### Computed maximum shift of a host atom and defect formation energy of point defects in crystals that contain tellurium

The table lists the maximum shift of a host atom and defect formation energy of 10 point defects in crystals that contain tellurium, calculated with PET-OMat-S in UPET.

| crystal | crystal structure | defect | max. shift of a host atom (Å) | defect formation energy (eV) |
|---|---|---|---|---|
| Zn2Cd3Te3S2 | R3m | H interstitial, cell of 31 atoms | 0.84 | 0.7 |
| SbTe2I | Pmma | Sb vacancy, cell of 31 atoms | 0.71 | 0.8 |
| BaPd2TeC | P4mm | Te vacancy, cell of 29 atoms | 0.58 | 0.5 |
| Zn4Te3S | P-43m | Te-on-Zn antisite, cell of 32 atoms | 0.58 | 2.6 |
| ZnHg3Te2Se2 | Cm | Hg vacancy (next to 1 Se and 3 Te), cell of 31 atoms | 0.41 | 1.3 |
| PtTe2 | Pa-3 | Te vacancy, cell of 23 atoms | 0.23 | 0.5 |
| SnTe | rock salt | Cu interstitial, cell of 33 atoms | 0.22 | 0.9 |
| Re3SnTe4S4 | R3m | Sn-on-Te antisite (next to 2 Re and 1 Sn), cell of 24 atoms | 0.20 | 0.8 |
| Pb5TeS4 | I4/m | Te-on-S antisite, cell of 30 atoms | 0.20 | 0.4 |
| Zn4Te2SeS | Amm2 | Zn vacancy (next to 2 S and 2 Te), cell of 31 atoms | 0.15 | 2.1 |

Of all entries, the highest defect formation energy belongs to the Te-on-Zn antisite in Zn4Te3S (2.6 eV) and the lowest defect formation energy to the Te-on-S antisite in Pb5TeS4 (0.4 eV). The defect formation energy does not follow the maximum shift of a host atom in any evident manner here. The 4 crystals that contain zinc have a mean defect formation energy of 1.7 eV. For the others, the mean is 0.7 eV.

All defects are treated as neutral. Their energies are given for exchange of atoms with the pure elements.